### Maximum shift of a host atom and outward shift of the neighbours calculated for gallium vacancies

For 10 gallium vacancies, the maximum shift of a host atom and outward shift of the neighbours were calculated with PBE using the unnamed code and are given below.

```
crystal,crystal structure,defect,max. shift of a host atom (Å),mean outward shift of neighbours (Å)
GaInN2,Cm,"Ga vacancy (site 2 of 3), cell of 35 atoms",0.35,0.3
AlGa2N3,P6_3mc,"Ga vacancy (site 2 of 2), cell of 47 atoms",0.23,0.2
GaPt,P2_13,"Ga vacancy, cell of 31 atoms",0.11,0.0
AlGa5P6,P3m1,"Ga vacancy (site 1 of 5), cell of 47 atoms",0.08,-0.1
GaInSbAs,P3m1,"Ga vacancy (next to 4 As), cell of 35 atoms",0.47,-0.1
GaInAs2,Amm2,"Ga vacancy (site 2 of 2), cell of 31 atoms",0.29,-0.2
Ga2SbAs,P-4m2,"Ga vacancy, cell of 31 atoms",0.47,-0.3
Ga3In2Sb5,R3m,"Ga vacancy (site 2 of 3), cell of 29 atoms",0.76,-0.3
AlGaBi2,P-4m2,"Ga vacancy, cell of 31 atoms",0.37,-0.4
Al3Ga2InTe6,–,"Ga vacancy, sheet, cell of 35 atoms",2.42,-0.7
```

Crystals with a larger maximum shift of a host atom mostly have a smaller outward shift of the neighbours. The Ga vacancy in GaInN2 does not follow this tendency: its maximum shift of a host atom is larger than that of the Ga vacancy in AlGa5P6 (0.35 Å compared with 0.08 Å), yet its outward shift of the neighbours is larger (0.3 Å compared with −0.1 Å). The outward shift of the neighbours ranges from −0.7 Å for the Ga vacancy in Al3Ga2InTe6 to 0.3 Å for the Ga vacancy in GaInN2.